For 17 films that contain germanium, the band gap, ionisation energy and electron affinity come from calculations with PBE in GPAW 26.7.0 with local orbitals. The table collects them.

```
crystal,crystal structure,film,band gap (eV),ionisation energy (eV),electron affinity (eV)
SiGeO4(110),I4_1md,4.4 Å,3.02,8.448,5.43
GeO2(001),P4_12_12,5.5 Å,2.31,7.848,5.54
Si3GeSn2(11-20),P3m1,"4.2 Å, H-capped",2.07,4.964,2.90
GeSnO4(010),P2_1/c,9.4 Å,1.38,7.756,6.38
Ge3Sn(11-20),R3m,"6.4 Å, H-capped",1.00,4.544,3.55
Si2Ge(010),Imm2,"17.7 Å, H-capped",0.88,4.433,3.56
SiGe2Sn(11-20),R3m,"8.4 Å, H-capped",1.01,4.464,3.45
GeSnTeS(11-20),R3m,4.2 Å,1.09,4.695,3.61
GeSe2(110),I-42d,15.0 Å,1.36,5.735,4.38
GeSnSe2(11-20),R3m,6.2 Å,0.70,4.573,3.88
Si2GeC(11-20),R3m,3.6 Å,0.86,4.890,4.03
Ge3TeSeS(010),Cm,6.0 Å,0.77,4.924,4.15
Mg4SiGe(11-20),R-3m,4.5 Å,0.39,3.742,3.35
BeGeAsP(11-20),R3m,3.8 Å,1.23,5.467,4.23
GeSnN2(010),Ima2,3.9 Å,0.86,4.842,3.98
TiGe2O6(001),C2,17.6 Å,3.84,8.088,4.25
Ge4H(0001),–,"13 Å, H-capped, H at the surface",0.20,4.225,4.03
```

TiGe2O6(001) has the largest band gap in the table, 3.84 eV. Ge4H(0001) has the smallest, 0.20 eV. As a tendency, the ionisation energy is higher in crystals whose band gap is larger. An exception to the trend: SiGe2Sn(11-20) has a larger band gap than Ge3TeSeS(010) (1.01 eV against 0.77 eV), but a lower ionisation energy (4.464 eV against 4.924 eV). Of the crystals in the table, 4 contain oxygen. They average 2.64 eV in band gap. The remaining crystals average 0.96 eV.